Calculations with PET-OMat-S in UPET 0.3.1 gave the elastic constant C13, formation energy and shear modulus shown here. The set covers 11 crystals of space group R-3m.

\begin{tabular}{lrrr}
\hline
crystal & C13 (GPa) & formation energy (eV/atom) & shear modulus (GPa) \\
\hline
ScNbC2 & 121.2 & -0.624 & 161.0 \\
Ru3W2 & 180.2 & 0.155 & 107.8 \\
Hf5Al2C3 & 74.4 & -0.801 & 106.7 \\
Co3Rh & 87.8 & 0.069 & 104.0 \\
Co2Ni2Pd & 88.2 & 0.076 & 88.6 \\
Hf2W2C3 & 158.0 & -0.232 & 88.4 \\
FeCo2Pd4 & 95.0 & 0.038 & 68.2 \\
Co3Cu4 & 85.6 & 0.121 & 66.6 \\
Pt4GeTe5 & 78.4 & -0.162 & 32.0 \\
AuIrSe2 & 70.6 & -0.212 & 28.4 \\
Li4AsCl & 3.6 & -1.002 & 13.1 \\
\hline
\end{tabular}

Top of the range in shear modulus: ScNbC2, 161.0 GPa. Bottom: Li4AsCl, 13.1 GPa. In most cases, where the shear modulus is higher, the elastic constant C13 is higher. The trend fails for Hf5Al2C3 against FeCo2Pd4. Shear modulus: 106.7 GPa and 68.2 GPa. Elastic constant C13: 74.4 GPa and 95.0 GPa. The elastic constant C13 of Hf5Al2C3 is lower despite the higher shear modulus. Co3Rh and Hf2W2C3 are another exception. Co3Rh has the higher shear modulus, 104.0 GPa against 88.4 GPa. Yet its elastic constant C13 is lower, 87.8 GPa against 158.0 GPa. Among the 3 crystals that contain carbon, the mean shear modulus is 118.7 GPa. Among the others it is 63.6 GPa.